Films with (001) faces: work function and mean nearest-neighbour distance

What follows is a table of 16 films with (001) faces. The work function and mean nearest-neighbour distance in it were calculated at the PBEsol level with the unnamed plane-wave code.

```json
[
  {"crystal": "Hf3CN2(001)", "crystal structure": "Immm", "film": "19.3 Å", "work function (eV)": 2.84, "mean nearest-neighbour distance (Å)": 2.23},
  {"crystal": "NiP2(001)", "crystal structure": "–", "film": "14 Å, P at the surface", "work function (eV)": 4.97, "mean nearest-neighbour distance (Å)": 2.18},
  {"crystal": "TiSiGe(001)", "crystal structure": "–", "film": "9 Å, Ge at the surface", "work function (eV)": 3.88, "mean nearest-neighbour distance (Å)": 2.53},
  {"crystal": "YP(001)", "crystal structure": "rock salt", "film": "11.2 Å", "work function (eV)": 4.06, "mean nearest-neighbour distance (Å)": 2.76},
  {"crystal": "MgCu4P2(001)", "crystal structure": "–", "film": "9 Å, Mg at the surface", "work function (eV)": 4.83, "mean nearest-neighbour distance (Å)": 2.31},
  {"crystal": "RhSb2(001)", "crystal structure": "P2_1/c", "film": "12.0 Å", "work function (eV)": 4.55, "mean nearest-neighbour distance (Å)": 2.57},
  {"crystal": "AlAu2(001)", "crystal structure": "I4/mmm", "film": "13.1 Å", "work function (eV)": 4.92, "mean nearest-neighbour distance (Å)": 2.72},
  {"crystal": "AlW2(001)", "crystal structure": "Fmmm", "film": "13.1 Å", "work function (eV)": 5.63, "mean nearest-neighbour distance (Å)": 2.65},
  {"crystal": "TiSi2(001)", "crystal structure": "Fddd", "film": "4.2 Å", "work function (eV)": 4.06, "mean nearest-neighbour distance (Å)": 2.47},
  {"crystal": "Al3Ni2(001)", "crystal structure": "–", "film": "10 Å, Ni at the surface", "work function (eV)": 4.56, "mean nearest-neighbour distance (Å)": 2.47},
  {"crystal": "PaC2(001)", "crystal structure": "–", "film": "9 Å, C at the surface", "work function (eV)": 4.52, "mean nearest-neighbour distance (Å)": 1.67},
  {"crystal": "Ga4Ru3(001)", "crystal structure": "C2/m", "film": "14.3 Å", "work function (eV)": 4.34, "mean nearest-neighbour distance (Å)": 2.49},
  {"crystal": "Ti2Co(001)", "crystal structure": "–", "film": "10 Å, Ti at the surface", "work function (eV)": 4.24, "mean nearest-neighbour distance (Å)": 2.50},
  {"crystal": "Ga4Ni3(001)", "crystal structure": "C2/m", "film": "9.1 Å", "work function (eV)": 4.51, "mean nearest-neighbour distance (Å)": 2.37},
  {"crystal": "Ti2AlO5(001)", "crystal structure": "Cmcm", "film": "4.8 Å", "work function (eV)": 3.48, "mean nearest-neighbour distance (Å)": 1.81},
  {"crystal": "OsSi(001)", "crystal structure": "P2_13", "film": "11.9 Å", "work function (eV)": 4.95, "mean nearest-neighbour distance (Å)": 2.37}
]
```

There is no clear trend linking mean nearest-neighbour distance and work function among the entries here. The mean nearest-neighbour distance ranges from 1.67 Å for PaC2(001) up to 2.76 Å for YP(001).